Minimum direct gaps in a set of crystals that contain arsenic

We used FLEUR MaX-R8.1 with PBEsol to calculate the minimum direct gaps of 10 crystals that contain arsenic. The table shows what came out. We did not relax the structures in this step. They had already been relaxed with r2SCAN. The mean atomic mass in the table is not a calculated result, since it follows directly from the formula.

```
crystal,structure,minimum direct gap (eV),mean atomic mass (u)
AlGaInAs3,P3m1,0.149,72.72
AlAs,Pa-3,0.355,50.95
GaB2As3,P3m1,0.542,52.68
LiZnAs,half-Heusler,0.607,49.08
B2SbAs,P-4m2,0.833,54.58
PtAs2,Pa-3,0.918,114.97
MgSiAs2,I-42d,1.118,50.56
NaLi2As,Heusler,1.611,27.95
BAs,R-3m,1.932,42.87
BAsO4,I-4,5.144,24.95
```

Of all the crystals in the table, BAsO4 has the largest minimum direct gap (5.144 eV) and AlGaInAs3 the smallest (0.149 eV). Most of the time, the crystals whose mean atomic mass is higher are the ones whose minimum direct gap is smaller. PtAs2 and AlAs depart from this pattern. The mean atomic mass is higher for PtAs2 (114.97 u) than for AlAs (50.95 u), yet the minimum direct gap of PtAs2, at 0.918 eV, is larger than the 0.355 eV found for AlAs. For the 4 crystals in the table that contain boron, the mean minimum direct gap comes to 2.113 eV. For all the others it is 0.793 eV.